Calculated bulk modulus, volume per atom, minimum optical phonon frequency and Poisson's ratio for crystals of four elements

We use SevenNet with SevenNet-0+D3(BJ) to calculate the bulk modulus, volume per atom, minimum optical phonon frequency and Poisson's ratio of 15 crystals of four elements. The table shows the results.

| crystal | bulk modulus (GPa) | volume per atom (Å³) | min. optical phonon at Γ (cm⁻¹) | Poisson's ratio |
|---|---|---|---|---|
| SiSnN2O (Cc) | 66.58 | 15.1 | 106.6 | 0.232 |
| ZrPbI2O2 (P4mm) | 41.83 | 22.9 | 51.5 | 0.281 |
| Mg4ZnCdO6 (P-3m1) | 151.95 | 10.1 | 72.6 | 0.289 |
| Sr2TaInO6 (P4/mmm) | 152.00 | 13.9 | -93.9 | 0.295 |
| AlGaIn2O6 (R3) | 180.85 | 11.0 | 130.2 | 0.325 |
| Ba2TaAsO6 (Fm-3m) | 158.40 | 14.4 | -261.2 | 0.326 |
| AlGaIn2O6 (P-6m2) | 181.79 | 11.4 | 83.3 | 0.327 |
| YScGaN3 (P3m1) | 207.34 | 11.7 | 89.2 | 0.341 |
| MgZnIn4O8 (F-43m) | 138.45 | 13.0 | 69.0 | 0.343 |
| Ba2LaNbO6 (C2/m) | 120.06 | 16.4 | 60.7 | 0.353 |
| Li2HgGeO4 (C222_1) | 68.59 | 12.8 | 22.3 | 0.356 |
| Mg2Zn3Cd2Se7 (R3m) | 54.13 | 25.3 | 20.7 | 0.369 |
| Sc2Cd3SnO8 (Cm) | 97.92 | 14.1 | 35.8 | 0.391 |
| Cd4TeSeS2 (P3m1) | 49.59 | 28.3 | 22.6 | 0.397 |
| Mn2Cd2Te3Se (Cm) | 44.60 | 30.9 | 28.2 | 0.413 |

Of all the crystals here, YScGaN3 shows the highest bulk modulus, at 207.34 GPa, while ZrPbI2O2 shows the lowest bulk modulus, at 41.83 GPa. Most crystals follow one pattern here: the higher the bulk modulus, the smaller the volume per atom.

Compared with Li2HgGeO4, Ba2TaAsO6 goes against the trend. It has a higher bulk modulus, 158.40 GPa instead of 68.59 GPa, and still its volume per atom of 14.4 Å³ is larger than the 12.8 Å³ of Li2HgGeO4. The mean bulk modulus is 189.99 GPa for the 3 crystals that contain gallium, compared with 95.34 GPa for the rest of the table.

A minus sign in front of a phonon frequency in this table marks an imaginary frequency, and this means the structure is not stable in this form.